## Films with (11-20) faces that contain selenium and their calculated electron affinity, ionisation energy and minimum direct gap

Below, electron affinity, ionisation energy and minimum direct gap for 7 films with (11-20) faces that contain selenium. All of it was calculated in SIESTA at the LDA level. Structure relaxation was done first, with PBE, and the values here build on those structures.

```
crystal            crystal structure                    film  electron affinity (eV)  ionisation energy (eV)  minimum direct gap (eV)
Mg3Se2S(11-20)                  P3m1                   4.2 Å                     3.4                   6.594                    3.271
Cd2SeS(11-20)                   P3m1                   6.4 Å                     4.3                   6.203                    1.898
Zn3Se2S(11-20)                  P3m1                   4.0 Å                     3.4                   6.283                    2.839
AlInCu2Se4(11-20)              P-3m1                   5.9 Å                     4.6                   5.669                    1.149
Pb2SeS(11-20)                   R-3m                   8.6 Å                     3.6                   4.822                    1.252
Zn2SeS(11-20)                      –   8 Å, S at the surface                     4.0                   6.310                    2.278
Zn2TeSe(11-20)                     –  8 Å, Te at the surface                     3.6                   5.819                    2.248
```

Crystals with a larger electron affinity tend to have a smaller minimum direct gap, though not in every case. Compare Zn2SeS(11-20) and Pb2SeS(11-20). The electron affinity of Zn2SeS(11-20) is larger (4.0 eV against 3.6 eV), but its minimum direct gap is larger (2.278 eV against 1.252 eV).